**Calculated maximum gap near the Fermi level, distance to the site's neighbours and maximum atomic spin moment of point defects in crystals that contain nitrogen**

The calculations cover 13 point defects in crystals that contain nitrogen. They were run with r2SCAN in the unnamed code. The table collects the resulting maximum gap near the Fermi level, distance to the site's neighbours and maximum atomic spin moment.

```
crystal     crystal structure                      defect  max. gap near the Fermi level (eV)  mean distance to neighbours (Å)  max. spin moment of an atom (μB)
Al3BN4                 Cmc2_1  Fe-doped, cell of 48 atoms                                1.62                            1.933                              3.47
Si2N2O                 Cmc2_1  Co-doped, cell of 40 atoms                                3.21                            1.832                              2.97
Li2MnN2                 P-3m1                     12.5% C                                0.55                            2.016                              2.68
Sn3N4                  P6_3/m   C-doped, cell of 28 atoms                                0.65                            2.110                              0.54
YScInN3                  I4mm   C-doped, cell of 30 atoms                                0.43                            2.384                              0.52
ScInN2                 Pmn2_1   C-doped, cell of 32 atoms                                0.98                            2.202                              0.51
Si3N4                  P6_3/m   C-doped, cell of 28 atoms                                3.14                            1.803                              0.40
Si3Ge2SnN8                 Pm  Al-doped, cell of 42 atoms                                2.82                            1.893                              0.23
Mg2PN3                 Cmc2_1                    12.5% Sb                                0.92                            2.455                              0.18
CN                       Pnnm  Ga-doped, cell of 64 atoms                                2.91                            1.777                              0.16
Y3In2N5                  R-3m  Pb-doped, cell of 30 atoms                                0.84                            2.499                              0.16
AgCSN                    C2/c  Bi-doped, cell of 32 atoms                                1.49                            2.241                              0.13
BN                          –             6.25% Si, sheet                                2.35                            1.702                              0.10
```

The largest maximum gap near the Fermi level in the table is that of Co-doped Si2N2O. The smallest is that of C-doped YScInN3. Crystals with a larger distance to the site's neighbours mostly have a smaller maximum gap near the Fermi level. This is a tendency, not a strict rule. One exception is Co-doped Si2N2O against BN with 6.25% Si. Co-doped Si2N2O has the larger distance to the site's neighbours (1.832 Å against 1.702 Å). Yet its maximum gap near the Fermi level is larger: 3.21 eV against 2.35 eV. Consider the 3 crystals that contain silicon. Their maximum gap near the Fermi level averages 3.06 eV. For all other crystals, the average is 1.27 eV.